The table lists 10 aluminium-doped crystals. For each, it gives the maximum atomic spin moment, maximum gap near the Fermi level and substitution energy. The values were calculated with PBEsol in the unnamed code.

```
crystal,crystal structure,defect,max. spin moment of an atom (μB),max. gap near the Fermi level (eV),substitution energy (eV)
HfSiO4,P2_1,"Al-doped, cell of 24 atoms",0.13,4.6,2.63
La2MgGeO6,R-3,"Al-doped, cell of 40 atoms",0.05,4.4,-1.21
BaGeB2O6,R-3,"Al-doped, cell of 70 atoms",0.07,4.0,-1.54
Si3N4,I-43d,"Al-doped, cell of 56 atoms",0.05,3.9,1.25
TiO2,P6_222,"Al-doped, cell of 27 atoms",0.14,3.4,3.28
HfPbO3,R3c,"Al-doped, cell of 30 atoms",0.16,2.1,-0.52
SiGe4SnN8,I-4,"Al-doped, cell of 28 atoms",0.10,1.7,-1.26
CsGeBr3,R3m,"Al-doped, cell of 35 atoms",0.14,1.2,-0.42
ScFeBi2O6,R3,"Al-doped, cell of 40 atoms",3.68,0.9,-4.64
GeNi2O4,spinel,"Al-doped, cell of 28 atoms",1.52,0.5,-4.67
```

We saw a tendency in the table. Where the maximum atomic spin moment was larger, the maximum gap near the Fermi level was mostly smaller. An exception appeared with Al-doped HfSiO4. Its maximum atomic spin moment of 0.13 μB exceeded the 0.05 μB of Al-doped Si3N4. Its maximum gap near the Fermi level of 4.6 eV was nonetheless larger than that of Al-doped Si3N4, which was 3.9 eV.

All defects were neutral. Atoms were exchanged with the pure elements to get the energies.